Computed densities of states near the Fermi level for a set of crystals of three elements

For 21 crystals of three elements, the densities of states near the Fermi level were computed with TPSS. The program used was Quantum ESPRESSO. The table summarises the results. These calculations start from crystal structures that had been relaxed with r2SCAN. We should point out that the mean atomic mass is simply obtained from the formula and was not calculated.

| crystal | structure | DOS within 0.2 eV of the Fermi level (states/eV per atom) | mean atomic mass (u) |
|---|---|---|---|
| NaCuO2 | P4/mmm | 0.81 | 29.63 |
| ZrTi2N3 | I4/mmm | 0.39 | 38.16 |
| Co2NiSi6 | P-3m1 | 0.22 | 38.34 |
| Cr4BC | I422 | 0.82 | 38.47 |
| LaZrAl8 | C2/m | 0.53 | 44.60 |
| SrNbO3 | cubic perovskite | 0.24 | 45.70 |
| ZrTiSi2 | Pmc2_1 | 0.29 | 48.82 |
| Zr3TiSi4 | Pm | 0.28 | 54.23 |
| LaNbO3 | cubic perovskite | 0.47 | 55.96 |
| Al4Ni3Pt | P4/mmm | 0.40 | 59.89 |
| LaZr3Si4 | Pm | 0.44 | 65.62 |
| Ti2PtSi2 | P4/mbm | 0.61 | 69.40 |
| TiWSi2 | Pmn2_1 | 0.45 | 71.97 |
| HgHF | P4/nmm | 0.17 | 73.53 |
| Al5CuPt2 | Pm | 0.30 | 73.58 |
| La2AlSi | Amm2 | 0.78 | 83.22 |
| Ta2Nb4C3 | Cm | 0.29 | 85.51 |
| Ta2Nb4C3 | C2/m | 0.29 | 85.51 |
| HfPtSi2 | Pmc2_1 | 0.48 | 107.44 |
| Ti2TaW3 | P3m1 | 1.06 | 138.03 |
| TaW2Mo2 | C2/m | 0.44 | 148.11 |

In this table, mean atomic mass and density of states near the Fermi level show no clear relation to each other.